This section reports the volume per atom and density of 12 crystals that contain tin. The values were computed at the PET-MAD-S 1.6 level using UPET. Unlike the other columns, the mean atomic mass comes from the formula alone.

```json
[
  {"crystal": "SnPb3Se4 (C2/m)", "volume per atom (Å³)": 29.1, "density (g/cm³)": 7.537, "mean atomic mass (u)": 132},
  {"crystal": "In2AuSn2Sb (R3m)", "volume per atom (Å³)": 27.5, "density (g/cm³)": 7.918, "mean atomic mass (u)": 131},
  {"crystal": "SiSnPb (Pm)", "volume per atom (Å³)": 31.6, "density (g/cm³)": 6.207, "mean atomic mass (u)": 118},
  {"crystal": "GeSnPb2C2 (P3m1)", "volume per atom (Å³)": 21.6, "density (g/cm³)": 8.074, "mean atomic mass (u)": 105},
  {"crystal": "Zr10AlGaSn6 (P-31m)", "volume per atom (Å³)": 21.5, "density (g/cm³)": 7.386, "mean atomic mass (u)": 96},
  {"crystal": "CdCu2SnSe4 (I-42m)", "volume per atom (Å³)": 24.6, "density (g/cm³)": 5.690, "mean atomic mass (u)": 84},
  {"crystal": "SiSn (Pmm2)", "volume per atom (Å³)": 27.2, "density (g/cm³)": 4.482, "mean atomic mass (u)": 73},
  {"crystal": "SiSn (P-6m2)", "volume per atom (Å³)": 27.0, "density (g/cm³)": 4.521, "mean atomic mass (u)": 73},
  {"crystal": "Ta2SiSnC4 (P3m1)", "volume per atom (Å³)": 13.7, "density (g/cm³)": 8.436, "mean atomic mass (u)": 70},
  {"crystal": "HfSnO4 (Cmmm)", "volume per atom (Å³)": 12.3, "density (g/cm³)": 8.111, "mean atomic mass (u)": 60},
  {"crystal": "MgSnO2 (Imma)", "volume per atom (Å³)": 17.9, "density (g/cm³)": 4.068, "mean atomic mass (u)": 44},
  {"crystal": "Si7Sn (Cm)", "volume per atom (Å³)": 21.8, "density (g/cm³)": 2.998, "mean atomic mass (u)": 39}
]
```

The volume per atom and the mean atomic mass tend to increase together. SiSn (Pmm2) and GeSnPb2C2 run against this tendency. SiSn (Pmm2) has the larger volume per atom (27.2 Å³ against 21.6 Å³), yet its mean atomic mass is lower (73 u against 105 u).

The volume per atom ranges from 12.3 Å³ for HfSnO4 to 31.6 Å³ for SiSnPb. GeSnPb2C2 and Si7Sn have nearly the same volume per atom, at 21.6 Å³ and 21.8 Å³. Their mean atomic masses, however, differ clearly: 105 u and 39 u.